Computed maximum zone-centre phonon frequency without LO shift, mean nearest-neighbour distance and minimum optical phonon frequency of selected crystals of space group Pm

This file covers 11 crystals of space group Pm. Their maximum zone-centre phonon frequency without LO shift, mean nearest-neighbour distance and minimum optical phonon frequency are results of calculations with MACE-MPA-0 in MACE, not measured values.

\begin{tabular}{lrrr}
\hline
crystal & max. phonon at Γ, no LO shift (cm⁻¹) & mean nearest-neighbour distance (Å) & min. optical phonon at Γ (cm⁻¹) \\
\hline
CoPtSiGe & 360 & 2.36 & 73.7 \\
TiPt7Si8 & 364 & 2.44 & 38.1 \\
HfTi2RuO8 & 729 & 1.99 & -160.1 \\
Sc2AlGa3N6 & 639 & 2.12 & 63.8 \\
Pd3PtSi3Ge & 326 & 2.46 & 62.9 \\
In3SbAsP & 290 & 2.66 & 34.3 \\
HfV2NiSi4 & 397 & 2.39 & 93.7 \\
Co3Ni3Si2Ge & 433 & 2.29 & 98.6 \\
ZrSi2GeO8 & 856 & 1.85 & 144.9 \\
Ta2VCN2 & 572 & 2.06 & 84.6 \\
CoPtIr2Si4 & 425 & 2.38 & 72.5 \\
\hline
\end{tabular}

Values of the mean nearest-neighbour distance lie between 1.85 Å, for ZrSi2GeO8, and 2.66 Å, for In3SbAsP. As a tendency, the mean nearest-neighbour distance is smaller for crystals whose maximum zone-centre phonon frequency without LO shift is higher. The tendency does not hold for HfV2NiSi4 and CoPtSiGe. Although the maximum zone-centre phonon frequency without LO shift of HfV2NiSi4 is higher (397 cm⁻¹ compared with 360 cm⁻¹), its mean nearest-neighbour distance, 2.39 Å, is larger than that of CoPtSiGe, 2.36 Å. Phonon frequencies are listed with imaginary values shown as negative numbers. Any such value means that the structure, as given, is not stable. Calculations of this kind do not show whether all of these crystals can be made. Some of them exist only on paper.